The densities of states at the Fermi level shown for these 10 crystals that contain copper come from PBEsol calculations run in FLEUR. Relaxation of the crystal structures was done first, with PBE. No calculation is needed for the mean atomic mass, which the formula fixes.

```
crystal,structure,mean atomic mass (u),DOS at the Fermi level (states/eV per atom)
ZrHfCu2,Pmma,99.20,0.9
AlCu7,P2/m,58.98,0.3
ZrTiCu2,Pmma,66.55,1.0
CaCuO2,P4/mmm,33.91,0.2
AlInFe2Cu2,P-6m2,63.43,1.0
Cu5Pt,C2/m,85.47,0.4
ZrTaCu2,Pmma,99.82,1.1
ZnCu7,P2/m,63.78,0.3
ZnCuH3,cubic perovskite,26.39,0.2
ZrNbCu2,Pmma,77.81,1.2
```

The mean atomic mass and the density of states at the Fermi level mostly rise together across the table. Compared with AlInFe2Cu2, Cu5Pt has the higher mean atomic mass (85.47 u against 63.43 u) and still the lower density of states at the Fermi level (0.4 states/eV per atom against 1.0 states/eV per atom).

A further exception: ZrHfCu2 has a higher mean atomic mass than ZrNbCu2 (99.20 u against 77.81 u), while the density of states at the Fermi level of ZrHfCu2 (0.9 states/eV per atom) is lower than that of ZrNbCu2 (1.2 states/eV per atom). The mean atomic mass hardly separates AlInFe2Cu2 from ZnCu7 (63.43 u against 63.78 u), while the density of states at the Fermi level does (1.0 states/eV per atom against 0.3 states/eV per atom).